Here we look at 10 crystals that contain silicon. Their elastic constant C11, elastic constant C12 and Young's modulus, as listed below, are results of calculations with SevenNet-l3i5, performed in SevenNet.

```
crystal         structure  C11 (GPa)  C12 (GPa)  Young's modulus (GPa)
FeSi2              P4/mmm      224.6        160                  167.5
TiCoSi       half-Heusler      254.5        159                  123.4
Nb3Co3Si2Ge           P-6      276.0        147                  193.8
NaYSi2O6           P4/mmm      325.2        147                  307.2
Mo2SiC              P-6m2      307.0        144                  216.7
In2CdSiO6             R-3      284.1        135                  169.4
La2MgSiO6          P4/mmm      291.5        122                  252.7
TaVSiC                R3m      246.2        117                  170.5
Cd4SiGeO8            P3m1      101.2         80                   60.9
CdSiSb2             I-42d       55.2         36                   35.1
```

Among these crystals, the Young's modulus is highest for NaYSi2O6 and lowest for CdSiSb2, with values of 307.2 GPa and 35.1 GPa respectively. The table suggests a connection between Young's modulus and elastic constant C11. Crystals with a higher Young's modulus usually show a higher elastic constant C11 as well.

Not every crystal fits this picture. For FeSi2 the Young's modulus is 167.5 GPa, which is higher than the 123.4 GPa of TiCoSi, but for TiCoSi the elastic constant C11 is 254.5 GPa, and that of FeSi2, 224.6 GPa, is lower. Averaged over the 3 crystals that contain cadmium, the Young's modulus comes to 88.5 GPa, compared with 204.5 GPa for the others.